## Surface energy, mean nearest-neighbour distance, electron affinity and band gap in films that contain arsenic, calculated values

Values of surface energy, mean nearest-neighbour distance, electron affinity and band gap for 7 films that contain arsenic. They were calculated in VASP with HSE06.

| crystal | crystal structure | film | surface energy (J/m²) | mean nearest-neighbour distance (Å) | electron affinity (eV) | band gap (eV) |
|---|---|---|---|---|---|---|
| Al2BAs3(010) | Imm2 | 11.4 Å | 1.039 | 2.22 | 3.78 | 1.3 |
| Al2AsP(100) | Pmn2_1 | 7.9 Å | 0.791 | 2.35 | 3.64 | 2.5 |
| Al4Sb2AsP(010) | Cm | 6.2 Å | 0.735 | 2.45 | 4.87 | 0.8 |
| SrZnAsF(100) | P4/nmm | 4.1 Å | 0.615 | 2.42 | 2.89 | 1.7 |
| ZnAlAsSe(11-20) | R3m | 8.0 Å | 0.576 | 2.41 | 3.47 | 2.7 |
| AlInAs2(11-20) | P3m1 | 16.6 Å | 0.532 | 2.49 | 3.68 | 1.7 |
| AlCdAsSe(11-20) | R3m | 8.2 Å | 0.480 | 2.46 | 3.65 | 2.4 |

Surface energy and mean nearest-neighbour distance tend to move in opposite directions. Where the surface energy is higher, the mean nearest-neighbour distance is mostly smaller. An example that breaks the trend is Al4Sb2AsP(010), whose surface energy of 0.735 J/m² is higher than the 0.576 J/m² of ZnAlAsSe(11-20), but whose mean nearest-neighbour distance of 2.45 Å is larger than the 2.41 Å of ZnAlAsSe(11-20). The surface energy of Al2BAs3(010) is 1.039 J/m², the highest here. The surface energy of AlCdAsSe(11-20) is 0.480 J/m², the lowest here.